## Density of states near the Fermi level, density and volume per atom for a set of crystals with the cubic Laves structure

For 7 crystals with the cubic Laves structure, the density of states near the Fermi level, density and volume per atom were calculated with revTPSS in VASP 6.6.1, and the results are collected in the table.

| crystal | DOS within 0.2 eV of the Fermi level (states/eV per atom) | density (g/cm³) | volume per atom (Å³) |
|---|---|---|---|
| HfCo2 | 1.3 | 12.71 | 12.91 |
| Au2P | 0.3 | 12.73 | 18.48 |
| ZrCo2 | 1.2 | 8.78 | 13.18 |
| Au2Bi | 0.2 | 15.92 | 20.96 |
| TiCo2 | 1.3 | 7.81 | 11.75 |
| CaAl2 | 0.5 | 2.48 | 21.02 |
| CaPd2 | 0.6 | 7.54 | 18.56 |

As a rule, a larger volume per atom goes with a lower density of states near the Fermi level, though the pattern is not strict. One counterexample is CaAl2, whose volume per atom of 21.02 Å³ is larger than that of Au2P (18.48 Å³), although its density of states near the Fermi level, 0.5 states/eV per atom, is higher than the 0.3 states/eV per atom of Au2P.

Taking the 3 crystals that contain cobalt as a group, their mean volume per atom is 12.61 Å³. The remaining crystals average 19.75 Å³. The largest volume per atom in the table belongs to CaAl2 (21.02 Å³), the smallest to TiCo2 (11.75 Å³).